The following table covers 12 crystals that contain gold. The volume per atom, density of states near the Fermi level and formation energy given there were calculated in Quantum ESPRESSO 7.5 with PBEsol. Unlike the other columns, the mean atomic mass is taken from the formula rather than from the calculations.

```
crystal   structure  volume per atom (Å³)  mean atomic mass (u)  DOS within 0.2 eV of the Fermi level (states/eV per atom)  formation energy (eV/atom)
Au2GeCO        Amm2                 14.42                  98.9                                                        0.3                        0.40
Fe3Au    Cu3Au type                 12.76                  91.1                                                        1.0                        0.14
AuPt        WC type                 15.95                 196.0                                                        0.5                        0.05
Ag2AuSn        Pmm2                 18.69                 132.9                                                        0.3                        0.04
CuAuPd2        P3m1                 14.52                 118.3                                                        0.8                       -0.03
Ga3Au        I4/mmm                 17.23                 101.5                                                        0.4                       -0.04
Cu3Au      P6_3/mmc                 12.76                  96.9                                                        0.3                       -0.04
GaAu5           R32                 16.80                 175.8                                                        0.3                       -0.07
CuAuSn2        Pnnm                 20.46                 124.5                                                        0.3                       -0.14
Ni2AuSn     Heusler                 14.20                 108.3                                                        0.5                       -0.14
AlAu           Cmmm                 16.46                 112.0                                                        0.2                       -0.31
LiAu      CsCl type                 14.26                 102.0                                                        0.2                       -0.50
```

The mean volume per atom is 17.78 Å³ for the 3 crystals that contain tin, against 15.02 Å³ for the rest. There is a general tendency for the volume per atom to be larger where the mean atomic mass is higher. This does not hold for CuAuPd2 and Ga3Au. The mean atomic mass of CuAuPd2 is higher, at 118.3 u against 101.5 u, but its volume per atom is smaller, at 14.52 Å³ against 17.23 Å³.